**On the band gaps of crystals that contain gallium**

PBE calculations in GPAW give the band gaps shown below for 11 crystals that contain gallium. The geometries come from an earlier PBEsol relaxation. Mean atomic masses come directly from the formulas, not from the calculations.

| crystal | structure | mean atomic mass (u) | band gap (eV) |
|---|---|---|---|
| GaInBiSb | R3m | 128.8 | 0.000 |
| GaB3P4 | P-43m | 28.3 | 0.405 |
| GaInSbP | P3m1 | 84.3 | 0.000 |
| AlGaIn2S6 | P-6m2 | 51.9 | 0.413 |
| GaIn2BN4 | P3m1 | 45.8 | 0.449 |
| Al2GaInP4 | Pm | 45.3 | 1.370 |
| Al4GaTl3 | R-3m | 98.8 | 0.000 |
| Ga2In2Sb3P | P3m1 | 95.7 | 0.000 |
| Al2GaAu3Se6 | Cm | 99.0 | 0.000 |
| AlGaIn4N6 | P3m1 | 53.3 | 0.228 |
| GaBSeO2 | Ima2 | 38.3 | 0.908 |

Broadly, a crystal with a larger band gap has a lower mean atomic mass. An exception: GaIn2BN4 has the larger band gap (0.449 eV against 0.405 eV for GaB3P4) but a higher mean atomic mass (45.8 u against 28.3 u). Mean band gap: 0.000 eV for the 3 crystals that contain antimony, 0.472 eV for the others.

Measured band gaps are usually larger than those from PBE.